Below you find the volume per atom, formation energy and density of 8 crystals of space group R-3. None of these values were measured. They were calculated with PBEsol in GPAW 26.7.0. The mean atomic mass is not a calculated result. It follows directly from the chemical formula.

```json
[
  {"crystal": "Zr3CN", "mean atomic mass (u)": 60, "volume per atom (Å³)": 14.5, "formation energy (eV/atom)": -1.15, "density (g/cm³)": 6.855},
  {"crystal": "Al2O3", "mean atomic mass (u)": 20, "volume per atom (Å³)": 9.1, "formation energy (eV/atom)": -2.99, "density (g/cm³)": 3.724},
  {"crystal": "MnGeO3", "mean atomic mass (u)": 35, "volume per atom (Å³)": 10.5, "formation energy (eV/atom)": -1.57, "density (g/cm³)": 5.573},
  {"crystal": "Ta3Se8", "mean atomic mass (u)": 107, "volume per atom (Å³)": 23.3, "formation energy (eV/atom)": -0.39, "density (g/cm³)": 7.601},
  {"crystal": "LiMo6Se8", "mean atomic mass (u)": 81, "volume per atom (Å³)": 19.6, "formation energy (eV/atom)": -0.63, "density (g/cm³)": 6.857},
  {"crystal": "ScAgGe2O6", "mean atomic mass (u)": 39, "volume per atom (Å³)": 13.4, "formation energy (eV/atom)": -1.84, "density (g/cm³)": 4.894},
  {"crystal": "Ca3WO6", "mean atomic mass (u)": 40, "volume per atom (Å³)": 13.7, "formation energy (eV/atom)": -2.89, "density (g/cm³)": 4.833},
  {"crystal": "Al10CoMo", "mean atomic mass (u)": 35, "volume per atom (Å³)": 14.9, "formation energy (eV/atom)": -0.13, "density (g/cm³)": 3.955}
]
```

Which crystal has the largest volume per atom? The answer is Ta3Se8, with 23.3 Å³. The smallest volume per atom is found for Al2O3, with 9.1 Å³. A pattern appears when we sort by volume per atom. As the volume per atom becomes larger, the formation energy mostly becomes higher. Some crystals may break the pattern.

Take Ca3WO6 and MnGeO3 as a counterexample. Their volume per atom values are 13.7 Å³ and 10.5 Å³. Their formation energy values are -2.89 eV/atom and -1.57 eV/atom. So Ca3WO6 has the larger volume per atom, but its formation energy is lower. The table contains 4 crystals that contain oxygen. For these, the mean volume per atom comes to 11.7 Å³. For all others it comes to 18.1 Å³.